## Films that contain aluminium: calculated density of states near the Fermi level and work function

Here we present density of states near the Fermi level and work function for 6 films that contain aluminium, all calculated with PBEsol in GPAW 26.7.0. All structures had been relaxed with LDA before these calculations.

| crystal | crystal structure | film | DOS within 0.2 eV of the Fermi level (states/eV per atom) | work function (eV) |
|---|---|---|---|---|
| AlFe2Co3(110) | – | 12 Å, Al at the surface | 0.685 | 4.7 |
| AlCo(110) | CsCl type | 9.9 Å | 0.565 | 5.0 |
| NbAlRu2(110) | Heusler | 8.6 Å | 0.563 | 4.6 |
| Al5Cu(001) | – | 13 Å, Al at the surface | 0.379 | 4.2 |
| Al8Co3(100) | C2/m | 12.1 Å | 0.378 | 4.1 |
| Al2GaAsN2(100) | I-4m2 | 6.8 Å | 0.122 | 3.6 |

In this set, the density of states near the Fermi level spans 0.122 states/eV per atom (Al2GaAsN2(100)) to 0.685 states/eV per atom (AlFe2Co3(110)). The work function and the density of states near the Fermi level broadly rise together: where the work function is larger, the density of states near the Fermi level is mostly higher. An exception appears for AlCo(110) and AlFe2Co3(110), where AlCo(110) has the larger work function (5.0 eV against 4.7 eV) but a lower density of states near the Fermi level (0.565 states/eV per atom against 0.685 states/eV per atom). For the 3 crystals that contain cobalt, the density of states near the Fermi level averages 0.543 states/eV per atom. The other crystals average 0.355 states/eV per atom.